For 17 crystals that contain manganese we compute the net spin moment per atom and degree of spin polarisation near the Fermi level with PBE in CP2K. The table gives the values.

```
crystal            net moment per atom (μB)  degree of spin polarisation (%)
MnGaPtRu (F-43m)                       1.02                            89.67
VMnO4 (Cmmm)                           0.67                            78.88
MnCoB2 (P2_1/m)                        0.51                            60.22
MnAl (P4/mmm)                          1.23                            41.81
Mn3HgTe4 (P-3m1)                       1.40                            34.77
NbMn (Cmmm)                            0.45                            30.33
MnAuP (P-62m)                          1.39                            26.88
MnNiGe (P6_3/mmc)                      1.07                            25.10
TaMnH (Amm2)                           0.49                            22.61
HfMnW (Imma)                           0.29                            18.79
LaMnSi2 (Cmcm)                         0.49                            16.59
MnCoGe (P6_3/mmc)                      1.09                            16.40
MnCuP (P-62m)                          0.96                             9.23
Mn2PbSb (P-6m2)                        1.66                             8.24
BaMnBiP (I4/mmm)                       0.97                             8.07
TaMnP (P4/nmm)                         0.54                             6.85
MnMo (R-3m)                            0.97                             2.68
```

The largest value of the net spin moment per atom belongs to Mn2PbSb (1.66 μB) and the smallest to HfMnW (0.29 μB). We find no clear connection between the net spin moment per atom and the degree of spin polarisation near the Fermi level here.